Calculated outward shift of the neighbours and maximum shift of a host atom of copper vacancies

Each row holds one of 8 copper vacancies. The columns give the outward shift of the neighbours and maximum shift of a host atom, calculated with MACE-MPA-0 in MACE 0.3.16.

```
crystal  crystal structure                                      defect  mean outward shift of neighbours (Å)  max. shift of a host atom (Å)
Al2CuS4                  –         Cu vacancy, sheet, cell of 27 atoms                                  0.83                            2.6
InCuO2                R-3m                Cu vacancy, cell of 27 atoms                                  0.07                            0.1
Y2InCu              P4/mmm                Cu vacancy, cell of 31 atoms                                  0.06                            0.1
Hf2Cu               I4/mmm                Cu vacancy, cell of 26 atoms                                  0.01                            0.1
CuAu3           Cu3Au type                Cu vacancy, cell of 31 atoms                                 -0.01                            0.0
Cu6SeS5               P3m1  Cu vacancy (site 6 of 6), cell of 35 atoms                                 -0.02                            0.1
Al7Cu                 R-3m                Cu vacancy, cell of 31 atoms                                 -0.03                            0.1
Al3Cu2               P-3m1                Cu vacancy, cell of 29 atoms                                 -0.06                            0.2
```

No clear link between the outward shift of the neighbours and the maximum shift of a host atom appears in these data. The outward shift of the neighbours ranges from -0.06 Å for the Cu vacancy in Al3Cu2 to 0.83 Å for the Cu vacancy in Al2CuS4.